The table lists the band gap, ionisation energy, mean nearest-neighbour distance and electron affinity of 11 single layers, calculated with PBE+D3(BJ) in Quantum ESPRESSO.

| crystal | band gap (eV) | ionisation energy (eV) | mean nearest-neighbour distance (Å) | electron affinity (eV) |
|---|---|---|---|---|
| Bi2S3 | 1.153 | 6.4 | 2.7761 | 5.265 |
| AlBN2 | 3.315 | 5.3 | 1.5374 | 1.961 |
| HgI2 | 1.841 | 6.1 | 2.8394 | 4.267 |
| In2Cd2O5 | 0.913 | 7.7 | 2.2439 | 6.789 |
| Bi3SbTe6 | 0.930 | 5.2 | 3.0550 | 4.315 |
| Sn2BrN | 0.521 | 5.3 | 2.3856 | 4.793 |
| LiBiCl4 | 2.921 | 7.5 | 2.6377 | 4.547 |
| CuI | 2.047 | 4.7 | 2.5939 | 2.640 |
| SnPbI4 | 2.192 | 5.9 | 3.2028 | 3.745 |
| GaTe | 1.517 | 5.3 | 2.5642 | 3.803 |
| Si2CO2 | 2.691 | 7.1 | 1.7170 | 4.427 |

Crystals with a larger electron affinity tend to have a higher ionisation energy as well, though not without exception. The tendency does not hold for Bi3SbTe6 and SnPbI4. Although Bi3SbTe6 has a larger electron affinity (4.315 eV against 3.745 eV), its ionisation energy is lower (5.2 eV against 5.9 eV). At 7.7 eV, the ionisation energy of In2Cd2O5 is the highest in the set. The ionisation energy of CuI, 4.7 eV, is the lowest.